**Crystals of space group Pmm2 compared by formation energy, mean nearest-neighbour distance and effective hole mass**

The table below lists the formation energy, mean nearest-neighbour distance and effective hole mass of 8 crystals of space group Pmm2, as calculated with LDA in CP2K 2026.2. It should be kept in mind that the mean atomic mass is determined by the formula, not by the calculations.

| crystal | mean atomic mass (u) | formation energy (eV/atom) | mean nearest-neighbour distance (Å) | hole mass (mₑ) |
|---|---|---|---|---|
| Al2GaBAs4 | 54.27 | -0.1963 | 2.3205 | 0.20 |
| Al5GaAs5P | 50.85 | -0.4886 | 2.4088 | 0.34 |
| Y2AlGaN4 | 41.32 | -1.4068 | 2.0130 | 0.51 |
| B4SbAsP2 | 37.73 | -0.0736 | 2.0099 | 0.27 |
| GaB3As2N2 | 35.00 | 0.0302 | 1.6199 | 0.28 |
| Al2GaBP4 | 32.30 | -0.3672 | 2.2260 | 0.29 |
| Al2GaBN4 | 23.82 | -1.2688 | 1.7893 | 0.73 |
| AlB3N4 | 14.43 | -1.1500 | 1.4880 | 1.15 |

The effective hole mass and the formation energy move in opposite directions in most cases, though not in every pair of crystals. One departure concerns GaB3As2N2 and Al2GaBAs4. With an effective hole mass of 0.28 mₑ, GaB3As2N2 exceeds Al2GaBAs4 (0.20 mₑ), while its formation energy, at 0.0302 eV/atom, is higher than that of Al2GaBAs4, at -0.1963 eV/atom.